The table lists band gap and electron affinity for 10 films with (001) faces, all calculated with LDA in VASP. For the structures, a prior r2SCAN relaxation was used.

\begin{tabular}{lrrrr}
\hline
crystal & crystal structure & film & band gap (eV) & electron affinity (eV) \\
\hline
CsAgCl2(001) & Cmcm & 8.3 Å & 2.56 & 3.2 \\
Pb3Se2S(001) & Immm & 12.8 Å & 0.85 & 4.1 \\
ThGeO4(001) & I4\_1/a & 5.7 Å & 3.67 & 3.2 \\
RuS2(001) & Pa-3 & 11.2 Å & 0.87 & 4.4 \\
LiAgCl2(001) & – & 11 Å, Li at the surface & 1.84 & 3.8 \\
RbCl(001) & rock salt & 16.7 Å & 4.50 & 1.7 \\
HfO2(001) & P2\_1/c & 10.5 Å & 4.06 & 3.5 \\
CsI3(001) & Pnma & 5.0 Å & 2.06 & 4.1 \\
NaAgCl2(001) & – & 11 Å, Na at the surface & 1.57 & 3.4 \\
CuAgCl2(001) & – & 11 Å, Cu at the surface & 0.33 & 5.3 \\
\hline
\end{tabular}

Set side by side, electron affinity and band gap mostly run against each other, a larger electron affinity going with a smaller band gap. Compared with CsAgCl2(001), HfO2(001) has a larger electron affinity, 3.5 eV against 3.2 eV, and nevertheless a larger band gap, 4.06 eV against 2.56 eV. CuAgCl2(001) has the largest electron affinity of the set, 5.3 eV, while the smallest electron affinity is that of RbCl(001), 1.7 eV.